The 11 films that contain hafnium in the table below were calculated with PBEsol in SIESTA, and for each we give the work function and density of states near the Fermi level.

```json
[
  {"crystal": "HfRu(110)", "crystal structure": "–", "film": "9 Å, Hf at the surface", "work function (eV)": 4.138, "DOS within 0.2 eV of the Fermi level (states/eV per atom)": 0.6},
  {"crystal": "Hf2ZnRe(110)", "crystal structure": "Heusler", "film": "9.2 Å", "work function (eV)": 3.913, "DOS within 0.2 eV of the Fermi level (states/eV per atom)": 0.7},
  {"crystal": "HfTi(010)", "crystal structure": "Cm", "film": "9.2 Å", "work function (eV)": 2.740, "DOS within 0.2 eV of the Fermi level (states/eV per atom)": 1.1},
  {"crystal": "Zr2HfNi3(010)", "crystal structure": "–", "film": "15 Å, Hf at the surface", "work function (eV)": 3.466, "DOS within 0.2 eV of the Fermi level (states/eV per atom)": 0.8},
  {"crystal": "HfWN2(11-20)", "crystal structure": "P-6m2", "film": "5.5 Å", "work function (eV)": 3.239, "DOS within 0.2 eV of the Fermi level (states/eV per atom)": 0.2},
  {"crystal": "HfN(10-10)", "crystal structure": "NiAs type", "film": "8.2 Å", "work function (eV)": 3.172, "DOS within 0.2 eV of the Fermi level (states/eV per atom)": 0.3},
  {"crystal": "Hf4NiP(101)", "crystal structure": "P4/mcc", "film": "6.0 Å", "work function (eV)": 3.273, "DOS within 0.2 eV of the Fermi level (states/eV per atom)": 1.0},
  {"crystal": "HfFe2W(110)", "crystal structure": "P4/mmm", "film": "6.4 Å", "work function (eV)": 4.035, "DOS within 0.2 eV of the Fermi level (states/eV per atom)": 0.8},
  {"crystal": "HfNi2Si2(100)", "crystal structure": "I4/mmm", "film": "7.4 Å", "work function (eV)": 4.511, "DOS within 0.2 eV of the Fermi level (states/eV per atom)": 0.8},
  {"crystal": "Hf3C2N(001)", "crystal structure": "I4/mmm", "film": "13.7 Å", "work function (eV)": 3.092, "DOS within 0.2 eV of the Fermi level (states/eV per atom)": 0.2},
  {"crystal": "Hf2TiC3(001)", "crystal structure": "–", "film": "14 Å, Ti at the surface", "work function (eV)": 4.669, "DOS within 0.2 eV of the Fermi level (states/eV per atom)": 0.1}
]
```

At the top end of the work function values sits Hf2TiC3(001) with 4.669 eV. At the bottom end is HfTi(010) with 2.740 eV. Knowing the work function of a crystal in this set says little about its density of states near the Fermi level.